# Point defects in crystals that contain tin: distance to the site's neighbours, change in volume per atom and maximum gap near the Fermi level

This memo covers 13 point defects in crystals that contain tin. For each, distance to the site's neighbours, change in volume per atom and maximum gap near the Fermi level were calculated with r2SCAN+D3(BJ)-ATM, using the unnamed plane-wave code.

| crystal | crystal structure | defect | mean distance to neighbours (Å) | change in volume (%) | max. gap near the Fermi level (eV) |
|---|---|---|---|---|---|
| CdCu2SnSe4 | I-42m | Ge-doped, cell of 32 atoms | 2.416 | -1.5 | 0.301 |
| ZnSnP2 | I-42d | 25% Te | 2.812 | 4.5 | 0.209 |
| GeSnO4 | Cmmm | Bi-doped, cell of 24 atoms | 2.165 | 6.8 | 0.816 |
| CdAg2SnSeS3 | Cm | Zn-doped, cell of 32 atoms | 2.382 | -0.4 | 0.471 |
| TiSn3O8 | C222 | 11.1% Sb | 2.021 | 0.6 | 3.055 |
| Ge2SnO6 | C2 | Ag-doped, cell of 36 atoms | 2.011 | -1.3 | 1.618 |
| Cu2ZnSnS4 | I-4 | Au-doped, cell of 32 atoms | 2.417 | -0.9 | 0.297 |
| CdSnO3 | Pnma | Bi-doped, cell of 40 atoms | 2.178 | 2.1 | 1.156 |
| Si7SnC8 | F-43m | 3.12% As | 2.246 | 2.1 | 1.439 |
| Ba2ZrSnO6 | Fm-3m | Al-doped, cell of 40 atoms | 1.985 | -1.7 | 4.726 |
| HfSnS4 | P-3m1 | 25% Al | 2.453 | -3.2 | 1.174 |
| Ca3SnO | Pm-3m | 25% Bi | 3.428 | 0.2 | 0.272 |
| SnO2 | rutile | 12.5% Se | 2.479 | 13.3 | 0.204 |

The maximum gap near the Fermi level of Al-doped Ba2ZrSnO6 is the largest in the set (4.726 eV). The maximum gap near the Fermi level of SnO2 with 12.5% Se is the smallest (0.204 eV). The trend is negative. Crystals whose distance to the site's neighbours is larger usually show a smaller maximum gap near the Fermi level. HfSnS4 with 25% Al and Zn-doped CdAg2SnSeS3 do not fit. With 2.453 Å against 2.382 Å, HfSnS4 with 25% Al has the larger distance to the site's neighbours. Its maximum gap near the Fermi level, 1.174 eV, is nonetheless larger than that of Zn-doped CdAg2SnSeS3, 0.471 eV. The same kind of exception occurs for Si7SnC8 with 3.12% As and Bi-doped GeSnO4. Si7SnC8 with 3.12% As has the larger distance to the site's neighbours, 2.246 Å compared with 2.165 Å. Its maximum gap near the Fermi level, however, is larger, 1.439 eV compared with 0.816 eV. Ag-doped Ge2SnO6 and Al-doped Ba2ZrSnO6 have nearly the same distance to the site's neighbours (2.011 Å and 1.985 Å). Their maximum gap near the Fermi level differs clearly: 1.618 eV against 4.726 eV.